### Worked example: defect formation energy and density of states near the Fermi level of hydrogen interstitials in crystals that contain arsenic

Using PBEsol as implemented in VASP, the defect formation energy and density of states near the Fermi level were calculated for 10 hydrogen interstitials in crystals that contain arsenic. The results are shown below.

```json
[
  {"crystal": "NaFeAs", "crystal structure": "P4/nmm", "defect": "H interstitial, cell of 25 atoms", "defect formation energy (eV)": 0.281, "DOS within 0.4 eV of the Fermi level (states/eV per atom)": 0.53},
  {"crystal": "In3Sb2As", "crystal structure": "P-3m1", "defect": "H interstitial, cell of 25 atoms", "defect formation energy (eV)": 0.482, "DOS within 0.4 eV of the Fermi level (states/eV per atom)": 0.42},
  {"crystal": "AlInSbAs", "crystal structure": "R3m", "defect": "H interstitial, cell of 29 atoms", "defect formation energy (eV)": 0.549, "DOS within 0.4 eV of the Fermi level (states/eV per atom)": 0.40},
  {"crystal": "NiRhAs", "crystal structure": "P4/nmm", "defect": "H interstitial, cell of 25 atoms", "defect formation energy (eV)": 1.026, "DOS within 0.4 eV of the Fermi level (states/eV per atom)": 0.27},
  {"crystal": "AlIn2As2N", "crystal structure": "Imm2", "defect": "H interstitial, cell of 31 atoms", "defect formation energy (eV)": -0.176, "DOS within 0.4 eV of the Fermi level (states/eV per atom)": 0.15},
  {"crystal": "YAs", "crystal structure": "rock salt", "defect": "H interstitial, cell of 33 atoms", "defect formation energy (eV)": 0.673, "DOS within 0.4 eV of the Fermi level (states/eV per atom)": 0.14},
  {"crystal": "Ga3Sb2As", "crystal structure": "P3m1", "defect": "H interstitial, cell of 25 atoms", "defect formation energy (eV)": 1.157, "DOS within 0.4 eV of the Fermi level (states/eV per atom)": 0.12},
  {"crystal": "Ga2InSbAs2", "crystal structure": "P3m1", "defect": "H interstitial, cell of 25 atoms", "defect formation energy (eV)": 1.175, "DOS within 0.4 eV of the Fermi level (states/eV per atom)": 0.12},
  {"crystal": "BeGeAs2", "crystal structure": "P3m1", "defect": "H interstitial, cell of 37 atoms", "defect formation energy (eV)": 0.837, "DOS within 0.4 eV of the Fermi level (states/eV per atom)": 0.12},
  {"crystal": "Ga2SbAs", "crystal structure": "R3m", "defect": "H interstitial, cell of 33 atoms", "defect formation energy (eV)": 1.285, "DOS within 0.4 eV of the Fermi level (states/eV per atom)": 0.11}
]
```

If we order the crystals by defect formation energy, the density of states near the Fermi level mostly falls along the list. A case that runs against it is the H interstitial in In3Sb2As, whose defect formation energy of 0.482 eV exceeds the -0.176 eV of the H interstitial in AlIn2As2N, while its density of states near the Fermi level of 0.42 states/eV per atom is higher than the value for the H interstitial in AlIn2As2N, 0.15 states/eV per atom. Comparing the H interstitial in NiRhAs with the H interstitial in YAs gives a further exception. With a defect formation energy of 1.026 eV, the H interstitial in NiRhAs lies above the H interstitial in YAs at 0.673 eV, so the H interstitial in NiRhAs has the higher defect formation energy. Even so, its density of states near the Fermi level of 0.27 states/eV per atom is higher than the 0.14 states/eV per atom found for the H interstitial in YAs.

The defect energies assume that atoms are exchanged with the pure elements, and the defects carry no charge.